# Density of states near the Fermi level and work function of films that contain carbon

Below are 17 films that contain carbon with their density of states near the Fermi level and work function, calculated with WC using SIESTA. The geometries used here had been relaxed with PBE first.

\begin{tabular}{lrrrr}
\hline
crystal & crystal structure & film & DOS within 0.2 eV of the Fermi level (states/eV per atom) & work function (eV) \\
\hline
ScVC2(11-20) & R-3m & 9.2 Å & 0.3 & 3.317 \\
NbInC2(0001) & – & 9 Å, In at the surface & 0.2 & 3.627 \\
Ti2AlC(11-20) & P6\_3/mmc & 7.7 Å & 0.8 & 2.834 \\
TaNbC2(0001) & – & 9 Å, Ta at the surface & 0.4 & 3.459 \\
NbC(0001) & – & 9 Å, Nb at the surface & 0.4 & 3.390 \\
HfTiC2(001) & – & 9 Å, Hf at the surface & 0.2 & 3.818 \\
Si4Ge2SnC3(11-20) & R3m & 5.3 Å & 0.2 & 4.434 \\
Ti3CN2(001) & Immm & 18.2 Å & 0.4 & 2.702 \\
GeSnC2(11-20) & R3m & 3.4 Å & 0.4 & 4.117 \\
ZrHf2C3(10-10) & P-3m1 & 5.7 Å & 0.6 & 3.750 \\
TiC(001) & – & 9 Å, Ti at the surface & 0.2 & 4.375 \\
TaVC2(11-20) & – & 9 Å, V at the surface & 0.5 & 3.939 \\
ZrHf2CN2(010) & Imm2 & 9.2 Å & 0.2 & 2.407 \\
TiMoC2(001) & – & 9 Å, Mo at the surface & 0.5 & 3.879 \\
Si5C3(11-20) & R3m & 7.9 Å & 0.3 & 4.689 \\
Ti3Si2C(100) & – & 10 Å, C at the surface & 0.4 & 2.344 \\
Hf2TiCN2(010) & Imm2 & 9.0 Å & 0.3 & 2.722 \\
\hline
\end{tabular}

- The work function does not follow the density of states near the Fermi level in any clear way.
- Averaged over the 3 crystals that contain nitrogen, the work function is 2.610 eV. For the others it is 3.712 eV.
- The range of work function runs from 2.344 eV for Ti3Si2C(100) up to 4.689 eV for Si5C3(11-20).